**Volume per atom and band gap on the k-point mesh for a set of crystals of three elements**

Calculations with PBE+U, carried out in VASP 6.6.1, yielded the volume per atom and band gap on the k-point mesh of the 20 crystals of three elements shown in the table. Gaps under 0.1 eV are given as zero.

```
crystal              volume per atom (Å³)  gap on the k-point mesh (eV)
ScNiF5 (Cmcm)                        14.2                          5.22
GdNbO4 (C2/c)                        13.2                          3.53
Sr3Mn2O6 (R-3c)                      13.8                          1.60
V2Ga4O9 (Pbam)                       13.1                          1.55
Cs3VF8 (P6_3mc)                      20.5                          1.27
V2Mn2O7 (C2/m)                       13.3                          1.26
MnBi2F12 (I-42d)                     18.6                          1.24
VBiO3 (Pnma)                         12.5                          1.08
Mn3OF5 (C2/m)                        13.1                          0.98
VGe2O4 (P4_2/mbc)                    14.0                          0.71
La2Mn2O7 (Cmc2_1)                    12.3                          0.19
CrTlF5 (Pmn2_1)                      16.4                          0.13
Gd2SnS5 (Pbam)                       21.6                          0.11
GdFe9Ge2 (I4_1/amd)                  13.5                          0.00
Eu2RuRe3 (P6_3/mmc)                  19.3                          0.00
LiEuIr (Pnma)                        20.6                          0.00
EuRh4B4 (P4_2/nmc)                   12.0                          0.00
NiCu2F4 (Imma)                       12.8                          0.00
Eu5B4P6 (P4/mbm)                     19.9                          0.00
MnRu2O4 (I4_1/amd)                   11.2                          0.00
```

The volume per atom and the band gap on the k-point mesh vary largely independently of each other in the table. Although the volume per atom is almost equal for ScNiF5 (14.2 Å³) and VGe2O4 (14.0 Å³), the band gap on the k-point mesh differs markedly, being 5.22 eV and 0.71 eV respectively. The 9 crystals that contain oxygen have a mean volume per atom of 12.9 Å³, against 17.2 Å³ for the remaining ones. Among the crystals listed, Gd2SnS5 has the largest volume per atom, at 21.6 Å³, and MnRu2O4 the smallest, at 11.2 Å³.